# Calculated electronic permittivity and elastic constant C33 for crystals of space group P-6m2

The electronic permittivity and elastic constant C33 of 6 crystals of space group P-6m2 were computed at the PBE level with VASP 6.6.1. The table below collects the results.

```
crystal,electronic relative permittivity,C33 (GPa)
Rb3BrCl2,2.4,29.62
Cs3BrCl2,2.4,24.67
Tl3BrCl2,4.3,32.82
ScGaIn2O6,4.7,241.60
Y2MgS4,4.9,119.33
GaInBi2O6,6.0,179.31
```

Of all entries, the elastic constant C33 of ScGaIn2O6 was highest (241.60 GPa), and that of Cs3BrCl2 was lowest (24.67 GPa). Crystals with a higher electronic permittivity mostly had a higher elastic constant C33 as well.

Y2MgS4 was an exception when compared with ScGaIn2O6. Its electronic permittivity was higher, 4.9 against 4.7, and yet its elastic constant C33 was lower, 119.33 GPa against 241.60 GPa. Averaged over the 3 crystals that contain chlorine, the elastic constant C33 was 29.04 GPa. For the remaining crystals the mean was 180.08 GPa.